### Band gap, effective hole mass and effective electron mass in crystals that contain bromine

This table reports calculated band gap, effective hole mass and effective electron mass for 6 crystals that contain bromine. The calculations used SCAN in VASP. The crystal structures had been relaxed beforehand with HSE06. Mean atomic masses were determined from the formulas and are not computed results.

```
crystal	band gap (eV)	hole mass (mₑ)	electron mass (mₑ)	mean atomic mass (u)
RbPbBr3 (cubic perovskite)	1.983	0.173	0.22	106
CsRb3Pb4Br12 (Im-3m)	1.988	0.175	0.22	109
CsRbPb2Br6 (P4/mmm)	1.994	0.176	0.22	111
Cs3RbPb4Br12 (Im-3m)	1.998	0.177	0.22	114
CsPbBr3 (cubic perovskite)	2.003	0.178	0.23	116
Na2InH4BrO4 (P4/nmm)	3.869	1.563	0.43	26
```

The band gap of Na2InH4BrO4, 3.869 eV, is the largest band gap in the set. At the other end lies RbPbBr3, with 1.983 eV. Ordered by band gap, the crystals fall in exactly the same sequence as when ordered by effective hole mass.